This table gives Debye temperature, elastic constant C11 and formation energy for 13 crystals of space group Fm-3m. The values are not measured. They were calculated with SevenNet-l3i5, using SevenNet.

```
crystal,elastic Debye temperature (K),C11 (GPa),formation energy (eV/atom)
TiRh7,386.65,315.62,-0.33
K2NbSbO6,653.11,360.13,-2.00
BaSrZr2O6,532.38,302.19,-3.21
SrHf2CdO6,448.63,333.82,-2.83
ZnRePb2O6,274.88,161.85,-1.30
LaYAl2O6,677.42,323.73,-3.24
HfTiPb2O6,356.24,291.63,-2.42
Ba2NbRuO6,450.84,276.70,-2.34
Fe7Cu,301.40,112.16,0.07
NaHf2BiO6,418.10,335.57,-2.53
NbAlPb2O6,438.11,253.17,-2.09
Ca2NbAlO6,681.88,297.13,-2.90
Fe7Ni,324.39,164.19,0.01
```

Ca2NbAlO6 has the highest Debye temperature, 681.88 K. ZnRePb2O6 has the lowest, 274.88 K. In general, the Debye temperature is lower where the formation energy is higher, although there are exceptions.

K2NbSbO6 and NaHf2BiO6 do not follow this tendency. K2NbSbO6 has the higher formation energy (−2.00 eV/atom against −2.53 eV/atom), but its Debye temperature is higher (653.11 K against 418.10 K). The tendency also fails for NbAlPb2O6 and HfTiPb2O6. NbAlPb2O6 has the higher formation energy of the two (−2.09 eV/atom and −2.42 eV/atom), yet the Debye temperature of NbAlPb2O6, 438.11 K, is higher than the 356.24 K of HfTiPb2O6. If we take the 3 crystals that contain aluminium, their average Debye temperature is 599.14 K. The remaining crystals average 414.66 K.